### Films with (10-10) faces that contain molybdenum: calculated surface energy and work function

Here we look at 9 films with (10-10) faces that contain molybdenum. Their surface energy and work function, as listed below, are results of calculations with PBEsol, performed in GPAW 26.7.0.

\begin{tabular}{lrrrr}
\hline
crystal & crystal structure & film & surface energy (J/m²) & work function (eV) \\
\hline
MoSiC2(10-10) & P6\_3mc & 13.4 Å & 1.797 & 4.60 \\
WMoGe2(10-10) & P-3m1 & 5.4 Å & 1.651 & 4.84 \\
TiMoN2(10-10) & P-3m1 & 9.8 Å & 2.238 & 4.29 \\
WMo2(10-10) & CdI2 type & 3.8 Å & 3.323 & 4.17 \\
TaMoN2(10-10) & P-3m1 & 5.0 Å & 2.200 & 4.67 \\
WMoSi2(10-10) & P-3m1 & 8.1 Å & 2.361 & 4.67 \\
MoN(10-10) & P6\_3/mmc & 12.3 Å & 2.327 & 4.87 \\
Al5Mo(10-10) & P6\_322 & 12.7 Å & 2.126 & 4.09 \\
MoC(10-10) & NiAs type & 10.0 Å & 2.500 & 4.56 \\
\hline
\end{tabular}

For the crystals listed, work function and surface energy appear to be unrelated. Of the crystals in the table, MoN(10-10) has the largest work function, 4.87 eV, and Al5Mo(10-10) has the smallest, 4.09 eV.